## Computed mean nearest-neighbour distance and density for crystals of space group P-43m

Calculations with PET-MAD-S 1.6, run in UPET, supply the mean nearest-neighbour distance and density of the 9 crystals of space group P-43m in the table. The calculations play no part in the mean atomic mass, which the formula already gives.

```
crystal      mean nearest-neighbour distance (Å)  mean atomic mass (u)  density (g/cm³)
Ti4PdPt3Si4                                2.535                 82.96            8.226
Ni4N                                       1.731                 49.76            7.888
Cd3HgTe4                                   2.839                131.03            6.166
Na3Ag5Se4                                  2.807                 77.02            5.602
Cd4Te3S                                    2.687                108.06            5.506
Ga4PN3                                     2.034                 43.99            5.460
Ga4P3N                                     2.163                 48.23            4.518
Al3InN4                                    1.939                 31.47            4.511
Sc3AlN4                                    1.995                 27.23            3.382
```

Of all entries, Cd3HgTe4 shows the largest mean nearest-neighbour distance (2.839 Å), while Ni4N shows the smallest (1.731 Å). Crystals with a higher mean atomic mass tend to have a larger mean nearest-neighbour distance as well. Compare Ni4N with Ga4PN3: the mean atomic mass of Ni4N, 49.76 u, exceeds that of Ga4PN3, 43.99 u, yet the mean nearest-neighbour distance of Ni4N, 1.731 Å, is smaller than the 2.034 Å of Ga4PN3.